**Calculated maximum atomic spin moment, Fermi velocity and density of states near the Fermi level for crystals of space group P3m1**

For 12 crystals of space group P3m1, I calculated the maximum atomic spin moment, Fermi velocity and density of states near the Fermi level with r2SCAN in VASP 6.6.1, and the results are in the table below. These calculations start from structures that had already been relaxed with PBE.

| crystal | max. spin moment of an atom (μB) | mean Fermi velocity (×10⁵ m/s) | DOS within 0.2 eV of the Fermi level (states/eV per atom) |
|---|---|---|---|
| CoPdGe | 1.518 | 3.78 | 0.64 |
| FeCo2Ni | 2.810 | 3.92 | 0.62 |
| VPbAsN | 1.405 | 6.56 | 0.41 |
| InCoCu | 1.819 | 4.89 | 0.53 |
| CoNiRu2 | 1.891 | 3.45 | 0.99 |
| CoRh | 2.081 | 3.36 | 1.07 |
| CrWN2 | 2.166 | 3.33 | 0.29 |
| NiCuIr | 0.764 | 3.89 | 0.78 |
| FeNiPt | 3.112 | 4.25 | 0.80 |
| CoNiRu | 1.959 | 3.23 | 1.14 |
| Co2NiRh | 1.980 | 3.47 | 0.84 |
| FeNi2Pt | 3.041 | 3.76 | 0.86 |

Looking at maximum atomic spin moment, FeNiPt comes out highest at 3.112 μB and NiCuIr lowest at 0.764 μB. As far as this table goes, knowing the maximum atomic spin moment tells you little about the Fermi velocity. Averaged over the 3 crystals that contain iron, the maximum atomic spin moment comes to 2.988 μB. For the rest it is 1.731 μB.